Listed are 9 crystals of the NiAs type with their minimum optical phonon frequency, volume per atom and lattice parameter c, all computed at the HISS level in the unnamed code.

\begin{tabular}{lrrr}
\hline
crystal & min. optical phonon at Γ (cm⁻¹) & volume per atom (Å³) & c (Å) \\
\hline
TiSn & 126.8 & 21.894 & 6.628 \\
TiGe & 168.1 & 17.599 & 6.297 \\
TiS & 266.6 & 14.285 & 6.429 \\
NbS & 160.5 & 15.177 & 6.587 \\
NbSe & 142.6 & 17.302 & 6.939 \\
NbN & 185.9 & 10.371 & 5.541 \\
NbTe & 120.5 & 20.926 & 7.330 \\
TiSi & 178.1 & 14.467 & 8.261 \\
AuSn & 52.4 & 22.724 & 5.589 \\
\hline
\end{tabular}

The largest volume per atom belongs to AuSn (22.724 Å³), the smallest volume per atom to NbN (10.371 Å³). A higher minimum optical phonon frequency tends to go with a smaller volume per atom. TiSn and NbTe run against the tendency. TiSn has the higher minimum optical phonon frequency, 126.8 cm⁻¹ against 120.5 cm⁻¹, yet the larger volume per atom, 21.894 Å³ against 20.926 Å³. The volume per atom grows steadily as one element is replaced by the next heavier member of its group (NbS 15.177 Å³, NbSe 17.302 Å³, NbTe 20.926 Å³).